# Crystals of three elements compared by mean nearest-neighbour distance, elastic constant C33, density and maximum zone-centre phonon frequency without LO shift

This brief covers 13 crystals of three elements. For each, it gives mean nearest-neighbour distance, elastic constant C33, density and maximum zone-centre phonon frequency without LO shift. The values come from PET-OMat-S calculations run in UPET 0.3.1.

| crystal | mean nearest-neighbour distance (Å) | C33 (GPa) | density (g/cm³) | max. phonon at Γ, no LO shift (cm⁻¹) |
|---|---|---|---|---|
| SrCdGe (P-6m2) | 2.9516 | 42.90 | 5.32 | 183.18 |
| GdYSb2 (R-3m) | 3.1161 | 81.33 | 6.69 | 160.15 |
| AlIn4P5 (R3m) | 2.5129 | 125.00 | 4.22 | 423.56 |
| Zr3Hf2Pb (P-6m2) | 3.1421 | 186.25 | 9.83 | 170.74 |
| LaMg2Pd9 (R-3m) | 2.7581 | 198.97 | 8.78 | 286.36 |
| ZrPdSi2 (P4/mmm) | 2.7751 | 217.05 | 6.65 | 330.91 |
| TaAl6W (P-6m2) | 2.7763 | 219.68 | 6.90 | 366.74 |
| TiTa2Si2 (P4/mbm) | 2.5247 | 309.08 | 9.92 | 475.66 |
| Ga3In2N5 (R3m) | 2.0150 | 312.21 | 6.28 | 665.14 |
| ZrNb3N4 (R-3m) | 2.2390 | 319.46 | 7.82 | 504.99 |
| Mn3Fe3Si2 (P-6m2) | 2.5126 | 323.78 | 7.16 | 370.44 |
| HfMoN (P3m1) | 2.1701 | 377.44 | 11.59 | 537.99 |
| HfNbC2 (P-6m2) | 2.3104 | 556.99 | 9.85 | 649.37 |

HfNbC2 has the highest elastic constant C33 in the table: 556.99 GPa. SrCdGe has the lowest: 42.90 GPa. Sorting by maximum zone-centre phonon frequency without LO shift roughly sorts by elastic constant C33 too. The crystals with a higher maximum zone-centre phonon frequency without LO shift mostly show a higher elastic constant C33. AlIn4P5 and ZrPdSi2 form an exception. AlIn4P5 has a higher maximum zone-centre phonon frequency without LO shift (423.56 cm⁻¹ against 330.91 cm⁻¹). Its elastic constant C33 is lower all the same (125.00 GPa against 217.05 GPa). Another departure involves TiTa2Si2 and Mn3Fe3Si2. With 475.66 cm⁻¹, TiTa2Si2 exceeds the 370.44 cm⁻¹ of Mn3Fe3Si2 in maximum zone-centre phonon frequency without LO shift. The elastic constant C33 of TiTa2Si2 still does not follow. At 309.08 GPa, it is lower than the 323.78 GPa of Mn3Fe3Si2. A mean elastic constant C33 of 373.56 GPa holds for the 3 crystals that contain hafnium. The remaining ones average 214.95 GPa.